For this table I ran the unnamed code with r2SCAN on 7 films with (001) faces and took their electron affinity and mean nearest-neighbour distance from the output.

| crystal | crystal structure | film | electron affinity (eV) | mean nearest-neighbour distance (Å) |
|---|---|---|---|---|
| Th2CeO6(001) | Immm | 11.7 Å | 2.673 | 2.31 |
| ScN(001) | rock salt | 13.4 Å | 3.332 | 2.21 |
| ZrSeO(001) | P2_13 | 5.8 Å | 3.277 | 2.16 |
| HfO2(001) | Pbca | 10.1 Å | 3.337 | 2.03 |
| TaGaO4(001) | P2/c | 12.4 Å | 3.682 | 1.90 |
| Ag2SO3(001) | P2_1/c | 4.7 Å | 3.343 | 1.74 |
| SiO2(001) | rutile | 9.4 Å | 3.651 | 1.71 |

There is a loose tendency for crystals with a larger electron affinity to have a smaller mean nearest-neighbour distance. I'd point out ScN(001) and ZrSeO(001) as a counterexample. ScN(001) has an electron affinity of 3.332 eV and ZrSeO(001) one of 3.277 eV, while their mean nearest-neighbour distances are 2.21 Å and 2.16 Å, so the mean nearest-neighbour distance of ScN(001) is larger. Of all the crystals here, TaGaO4(001) has the largest electron affinity, 3.682 eV, and Th2CeO6(001) the smallest electron affinity, 2.673 eV.